Listed below are 7 crystals that contain potassium together with their band gap and volume per atom. The values come from SCAN calculations performed in GPAW. The mean atomic mass is not a calculated result but follows directly from the chemical formula.

| crystal | band gap (eV) | mean atomic mass (u) | volume per atom (Å³) |
|---|---|---|---|
| KNbO3 (P4mm) | 2.1 | 36.00 | 12.862 |
| KW3 (Fm-3m) | 0.0 | 147.65 | 17.241 |
| KAu5 (P6/mmm) | 0.0 | 170.66 | 21.172 |
| KGaS2 (I-42d) | 3.1 | 43.24 | 25.094 |
| KS (P-62m) | 1.8 | 35.58 | 29.906 |
| KLi (CsCl type) | 0.0 | 23.02 | 45.887 |
| K3Li (Fm-3m) | 0.0 | 31.06 | 56.948 |

In general, the volume per atom falls as the mean atomic mass rises, though not in every case. The trend does not hold for KAu5 and KNbO3. Although the mean atomic mass of KAu5 is higher (170.66 u compared with 36.00 u), its volume per atom of 21.172 Å³ is larger than the 12.862 Å³ of KNbO3. The volumes per atom range from 12.862 Å³ for KNbO3 to 56.948 Å³ for K3Li.